The table below holds 6 crystals that contain oxygen. Its columns give the maximum atomic spin moments. The values come from calculations with LDA in VASP 6.6.1. Structure relaxation was done separately, with PBE+D3(BJ). The mean atomic mass is not a calculated result. It follows directly from the formula.

| crystal | structure | max. spin moment of an atom (μB) | mean atomic mass (u) |
|---|---|---|---|
| Co5SbO12 | C2/m | 0.525 | 34 |
| CoNiO4 | P2/m | 0.664 | 30 |
| RuWO4 | P-6m2 | 0.333 | 58 |
| VO2 | CdI2 type | 0.927 | 28 |
| CoO2 | CdI2 type | 0.559 | 30 |
| Co5BiO12 | C2/m | 0.516 | 39 |

The maximum atomic spin moment is largest for VO2 (0.927 μB). It is smallest for RuWO4 (0.333 μB). Look at the maximum atomic spin moment and the mean atomic mass side by side. Where the maximum atomic spin moment is larger, the mean atomic mass is mostly lower.